# Table of gap between filled and empty levels and change in volume per atom for phosphorus-doped crystals

This entry collects 10 phosphorus-doped crystals. For each one I list the gap between filled and empty levels and change in volume per atom, calculated in the unnamed code at the HSE06 level.

| crystal | crystal structure | defect | gap between filled and empty levels (eV) | change in volume (%) |
|---|---|---|---|---|
| GeO2 | P3_121 | P-doped, cell of 27 atoms | 0.000 | 0.3 |
| BiSeO | I4/mmm | P-doped, cell of 30 atoms | 0.000 | -0.5 |
| Mg6Se5S | C2/m | P-doped, cell of 48 atoms | 0.000 | 0.3 |
| HgS | zinc blende | P-doped, cell of 32 atoms | 0.000 | -0.3 |
| In2O3 | R-3c | P-doped, cell of 30 atoms | 0.719 | 5.2 |
| BaO | NiAs type | P-doped, cell of 48 atoms | 1.440 | 3.1 |
| YVO4 | I4_1/a | P-doped, cell of 24 atoms | 1.570 | 6.1 |
| Li2O | Pnma | P-doped, cell of 48 atoms | 1.668 | 7.9 |
| TiZnO3 | R3c | P-doped, cell of 40 atoms | 1.778 | 4.7 |
| Sr2TiO4 | I4/mmm | P-doped, cell of 35 atoms | 1.829 | 6.6 |

The change in volume per atom and the gap between filled and empty levels tend to rise together in this table, although a few rows break the pattern. I note P-doped YVO4 as an exception. Against P-doped TiZnO3, it has the larger change in volume per atom (6.1 % against 4.7 %), while its gap between filled and empty levels is smaller (1.570 eV against 1.778 eV). The change in volume per atom of P-doped Li2O, 7.9 %, is the largest change in volume per atom here, while that of P-doped BiSeO, -0.5 %, is the smallest change in volume per atom.